I calculated the degrees of spin polarisation near the Fermi level of 8 crystals of two elements with LDA in Quantum ESPRESSO 7.5, and the table below lists the results. The crystal structures were relaxed beforehand with PBEsol, not with the method used here. I did not calculate the mean atomic mass. It comes from the chemical formula alone.

<table>
<tr><th>crystal</th><th>structure</th><th>degree of spin polarisation (%)</th><th>mean atomic mass (u)</th></tr>
<tr><td>HfCo2</td><td>cubic Laves</td><td>0.85</td><td>99</td></tr>
<tr><td>CrSb</td><td>NiAs type</td><td>20.14</td><td>87</td></tr>
<tr><td>GaFe</td><td>P2_13</td><td>36.49</td><td>63</td></tr>
<tr><td>Fe3As</td><td>Pm-3n</td><td>32.01</td><td>61</td></tr>
<tr><td>FeNi</td><td>P4/nmm</td><td>13.98</td><td>57</td></tr>
<tr><td>Fe2Ni</td><td>CdI2 type</td><td>47.97</td><td>57</td></tr>
<tr><td>MnFe</td><td>Cmme</td><td>36.96</td><td>55</td></tr>
<tr><td>VO2</td><td>rutile</td><td>47.19</td><td>28</td></tr>
</table>

Where the degree of spin polarisation near the Fermi level is higher, the mean atomic mass tends to be lower, with some exceptions. Compare GaFe with FeNi: the first has the higher degree of spin polarisation near the Fermi level (36.49 % against 13.98 %) and still the higher mean atomic mass (63 u against 57 u). I note that Fe2Ni and VO2 share nearly the same degree of spin polarisation near the Fermi level (47.97 %, 47.19 %) but differ clearly in mean atomic mass (57 u, 28 u). In this set the degree of spin polarisation near the Fermi level is lowest for HfCo2 (0.85 %) and highest for Fe2Ni (47.97 %).